Using MACE 0.3.16 with MACE-MPA-0, I obtained Poisson's ratio, density and lattice parameter a for 10 crystals with the Heusler structure that contain cadmium. These are listed in the table.

| crystal | Poisson's ratio | density (g/cm³) | a (Å) |
|---|---|---|---|
| CdCo2Hg | 0.367 | 11.4 | 6.3003 |
| VCd2Rh | 0.353 | 9.0 | 6.5435 |
| ZrCdCu2 | 0.305 | 8.3 | 6.4254 |
| MgCdAg2 | 0.383 | 7.7 | 6.7098 |
| Mg2CdAu | 0.368 | 7.7 | 6.7486 |
| PrMgCd2 | 0.286 | 6.5 | 7.3701 |
| NaGa2Cd | 0.374 | 5.3 | 7.0239 |
| PrMg2Cd | 0.231 | 5.2 | 7.2780 |
| Li2LaCd | 0.325 | 4.7 | 7.2155 |
| SrCaCd2 | 0.241 | 4.7 | 7.9472 |

As a rule, the lattice parameter a is smaller where the density is higher, though not in every case. This does not hold for PrMgCd2 and Li2LaCd. Although PrMgCd2 has the higher density (6.5 g/cm³ against 4.7 g/cm³), its lattice parameter a of 7.3701 Å is larger than that of Li2LaCd, 7.2155 Å.